8 crystals that contain aluminium with their Debye temperature, effective electron mass, estimated Vickers hardness and longitudinal speed of sound, calculated with PBE in VASP 6.6.1.

| crystal | structure | elastic Debye temperature (K) | electron mass (mₑ) | estimated Vickers hardness (GPa) | longitudinal speed of sound (km/s) |
|---|---|---|---|---|---|
| Al2B3PN4 | Imm2 | 1157.20 | 0.521 | 26.0 | 11.9 |
| AlN | zinc blende | 922.58 | 0.375 | 18.2 | 10.5 |
| Al2PN | Pmc2_1 | 659.55 | 0.244 | 10.0 | 8.8 |
| Al8AsP7 | Cm | 515.63 | 0.321 | 7.0 | 7.6 |
| Al7As5P2 | R3m | 417.82 | 0.330 | 6.3 | 6.2 |
| AlAs | wurtzite | 378.31 | 0.187 | 5.8 | 5.7 |
| Al2SbAs | Pmc2_1 | 320.05 | 0.129 | 4.9 | 5.1 |
| AlIn2As2P | I-4m2 | 292.61 | 0.038 | 4.8 | 4.7 |

Al2B3PN4 has the largest effective electron mass (0.521 mₑ), and AlIn2As2P has the smallest effective electron mass (0.038 mₑ). Mostly, a crystal with a higher Debye temperature also has a larger effective electron mass. Al2PN and Al7As5P2 go against this. Al2PN has the higher Debye temperature (659.55 K against 417.82 K) but a smaller effective electron mass (0.244 mₑ against 0.330 mₑ). 3 crystals contain nitrogen. Their mean effective electron mass is 0.380 mₑ, that of the others 0.201 mₑ.